# Point defects in crystals that contain gallium compared by maximum gap near the Fermi level, change in volume per atom and distance to the site's neighbours

We calculated the maximum gap near the Fermi level, change in volume per atom and distance to the site's neighbours of 10 point defects in crystals that contain gallium with PBE. The calculations used VASP. The table gives the results.

```json
[
  {"crystal": "ScGaO3", "crystal structure": "R3c", "defect": "Si-doped, cell of 40 atoms", "max. gap near the Fermi level (eV)": 3.3, "change in volume (%)": 0.63, "mean distance to neighbours (Å)": 1.85},
  {"crystal": "Al2GaN3", "crystal structure": "P3m1", "defect": "C-doped, cell of 48 atoms", "max. gap near the Fermi level (eV)": 2.5, "change in volume (%)": 0.53, "mean distance to neighbours (Å)": 1.97},
  {"crystal": "Al3Ga2InN6", "crystal structure": "P3m1", "defect": "Cd-doped, cell of 36 atoms", "max. gap near the Fermi level (eV)": 1.3, "change in volume (%)": 1.88, "mean distance to neighbours (Å)": 2.22},
  {"crystal": "YScGaN3", "crystal structure": "P3m1", "defect": "O-doped, cell of 24 atoms", "max. gap near the Fermi level (eV)": 0.8, "change in volume (%)": -0.13, "mean distance to neighbours (Å)": 2.31},
  {"crystal": "Ga4As3P", "crystal structure": "P3m1", "defect": "In-doped, cell of 32 atoms", "max. gap near the Fermi level (eV)": 0.3, "change in volume (%)": 1.51, "mean distance to neighbours (Å)": 2.58},
  {"crystal": "GaAl3As4", "crystal structure": "Pm", "defect": "8.33% Ge", "max. gap near the Fermi level (eV)": 0.4, "change in volume (%)": 1.03, "mean distance to neighbours (Å)": 2.54},
  {"crystal": "Al2GaInN4", "crystal structure": "P-42m", "defect": "Pb-doped, cell of 32 atoms", "max. gap near the Fermi level (eV)": 1.4, "change in volume (%)": 1.76, "mean distance to neighbours (Å)": 2.23},
  {"crystal": "GaIn3O6", "crystal structure": "R3", "defect": "8.33% Ce", "max. gap near the Fermi level (eV)": 1.3, "change in volume (%)": 2.25, "mean distance to neighbours (Å)": 2.32},
  {"crystal": "Ga3In3AsP5", "crystal structure": "Cm", "defect": "11.1% Zn", "max. gap near the Fermi level (eV)": 0.5, "change in volume (%)": -1.60, "mean distance to neighbours (Å)": 2.44},
  {"crystal": "GaAlP2", "crystal structure": "R3m", "defect": "25% Ge", "max. gap near the Fermi level (eV)": 0.5, "change in volume (%)": 0.80, "mean distance to neighbours (Å)": 2.43}
]
```

A trend links the two properties. When the maximum gap near the Fermi level is larger, the distance to the site's neighbours is usually smaller. An exception is Pb-doped Al2GaInN4. Its maximum gap near the Fermi level of 1.4 eV is larger than the 1.3 eV of Cd-doped Al3Ga2InN6. Its distance to the site's neighbours of 2.23 Å is larger than the 2.22 Å of Cd-doped Al3Ga2InN6. The maximum gap near the Fermi level is largest for Si-doped ScGaO3, at 3.3 eV, and smallest for In-doped Ga4As3P, at 0.3 eV.